## Films with (100) faces that contain nickel, mean nearest-neighbour distance and maximum atomic spin moment from calculation

The table lists the calculated mean nearest-neighbour distance and maximum atomic spin moment of 12 films with (100) faces that contain nickel, obtained with PBE in the unnamed plane-wave code.

| crystal | crystal structure | film | mean nearest-neighbour distance (Å) | max. spin moment of an atom (μB) |
|---|---|---|---|---|
| TiAl2Ni(100) | I4/mmm | 6.5 Å | 2.58 | 0.619 |
| Ni3Pt(100) | C2/m | 12.7 Å | 2.52 | 0.784 |
| Ni2PtRu(100) | – | 9 Å, Ru at the surface | 2.56 | 0.847 |
| NiPt(100) | C2/m | 17.4 Å | 2.60 | 0.857 |
| Ni2PdPt(100) | – | 9 Å, Pd at the surface | 2.56 | 0.899 |
| La2NiS4(100) | I4/mmm | 9.4 Å | 2.54 | 0.981 |
| Sr2NiMoO6(100) | I4/m | 11.1 Å | 2.00 | 1.469 |
| Sr2NiWO6(100) | I4/m | 11.2 Å | 2.00 | 1.493 |
| FeNiB2(100) | I-4m2 | 5.9 Å | 1.92 | 1.703 |
| FeNi(100) | C2/m | 16.5 Å | 2.48 | 2.822 |
| Fe2CoNi(100) | Imm2 | 7.4 Å | 2.41 | 2.893 |
| FeNi3(100) | Pmmn | 8.1 Å | 2.46 | 2.939 |

Mean nearest-neighbour distance and maximum atomic spin moment tend to move in opposite directions, a larger mean nearest-neighbour distance mostly going with a smaller maximum atomic spin moment. FeNi(100) departs from this: its mean nearest-neighbour distance is larger than that of Sr2NiMoO6(100) (2.48 Å against 2.00 Å), yet its maximum atomic spin moment is larger (2.822 μB against 1.469 μB).